Exercise: change in volume per atom and distance to the site's neighbours for a set of point defects in crystals that contain nitrogen

Here 15 point defects in crystals that contain nitrogen are set out with their change in volume per atom and distance to the site's neighbours. None of these figures is measured: each was computed with GFN1-xTB in tblite 0.8.0.

<table>
<tr><th>crystal</th><th>crystal structure</th><th>defect</th><th>change in volume (%)</th><th>mean distance to neighbours (Å)</th></tr>
<tr><td>B4AsPN2</td><td>P1</td><td>25% C</td><td>0.742</td><td>1.5368</td></tr>
<tr><td>V2CN</td><td>P4/mmm</td><td>B-doped, cell of 32 atoms</td><td>0.212</td><td>2.0786</td></tr>
<tr><td>TiN</td><td>I4/mmm</td><td>C-doped, −0.75% biaxial strain in the (001) plane, cell of 32 atoms</td><td>0.373</td><td>2.0909</td></tr>
<tr><td>B5As2N3</td><td>R3m</td><td>16.7% Sn</td><td>1.101</td><td>2.0957</td></tr>
<tr><td>Ti3N2</td><td>R-3c</td><td>12.5% C</td><td>0.732</td><td>2.1167</td></tr>
<tr><td>Ti5CN4</td><td>R-3m</td><td>20% Zr</td><td>1.847</td><td>2.1427</td></tr>
<tr><td>Ti4CN</td><td>I-4m2</td><td>O-doped, cell of 30 atoms</td><td>0.247</td><td>2.1453</td></tr>
<tr><td>HfTi5N6</td><td>C2/m</td><td>O-doped, cell of 24 atoms</td><td>0.452</td><td>2.1500</td></tr>
<tr><td>Ti3CN2</td><td>Immm</td><td>Hf-doped, cell of 30 atoms</td><td>0.853</td><td>2.1794</td></tr>
<tr><td>Sc2Ga5InN8</td><td>P-42m</td><td>Pb-doped, cell of 32 atoms</td><td>7.335</td><td>2.2406</td></tr>
<tr><td>Ti6C5N</td><td>P-3m1</td><td>16.7% Hf</td><td>3.678</td><td>2.2886</td></tr>
<tr><td>Ti4CN3</td><td>Pmmm</td><td>8.33% Cl</td><td>4.258</td><td>2.3253</td></tr>
<tr><td>Ti2N</td><td>I4_1/amd</td><td>P-doped, cell of 30 atoms</td><td>4.044</td><td>2.3705</td></tr>
<tr><td>HfTi4N5</td><td>R-3m</td><td>Pb-doped, cell of 40 atoms</td><td>1.402</td><td>2.3871</td></tr>
<tr><td>B2AsN</td><td>Pm</td><td>16.7% Si</td><td>29.285</td><td>2.5088</td></tr>
</table>

The change in volume per atom and the distance to the site's neighbours broadly rise together: the crystals with a larger change in volume per atom are, for the most part, those with a larger distance to the site's neighbours. Compare B4AsPN2 with 25% C with O-doped Ti4CN: B4AsPN2 with 25% C has the larger change in volume per atom, 0.742 % as against 0.247 %, and yet its distance to the site's neighbours (1.5368 Å) is smaller than that of O-doped Ti4CN (2.1453 Å). Comparing B5As2N3 with 16.7% Sn with O-doped HfTi5N6 gives another exception. Although B5As2N3 with 16.7% Sn has the larger change in volume per atom, at 1.101 % against 0.452 %, its distance to the site's neighbours of 2.0957 Å is smaller than the 2.1500 Å found for O-doped HfTi5N6. The 3 crystals that contain boron have a mean change in volume per atom of 10.376 %, while the others average 2.119 %. B4AsPN2 with 25% C and Ti3N2 with 12.5% C have almost the same change in volume per atom, 0.742 % and 0.732 %, but clearly different distances to the site's neighbours: 1.5368 Å and 2.1167 Å. The change in volume per atom is largest for B2AsN with 16.7% Si (29.285 %) and smallest for B-doped V2CN (0.212 %).